Listed below are the elastic constant C11 and volume per atom of 10 crystals with the fluorite structure, each of them calculated at the r2SCAN level with the unnamed code.

| crystal | C11 (GPa) | volume per atom (Å³) |
|---|---|---|
| LiGa2 | 49 | 17.06 |
| GaSn2 | 54 | 26.64 |
| AgSn2 | 78 | 25.43 |
| LaH2 | 94 | 15.16 |
| YH2 | 136 | 11.73 |
| HgF2 | 159 | 14.22 |
| LuH2 | 166 | 10.37 |
| ScH2 | 181 | 9.00 |
| CdF2 | 191 | 13.04 |
| NiSi2 | 208 | 13.00 |

On the whole, crystals with a higher elastic constant C11 tend to have a smaller volume per atom, although the tendency is not without exceptions. An exception can be seen in CdF2 compared with YH2, since CdF2 has a higher elastic constant C11 (191 GPa as opposed to 136 GPa) but a larger volume per atom (13.04 Å³ as opposed to 11.73 Å³). Each step down the group in the series ScH2 181 GPa, YH2 136 GPa, LaH2 94 GPa brings a decrease in the elastic constant C11. Of all the crystals listed, NiSi2 shows the highest elastic constant C11 (208 GPa), while the lowest elastic constant C11 belongs to LiGa2 (49 GPa).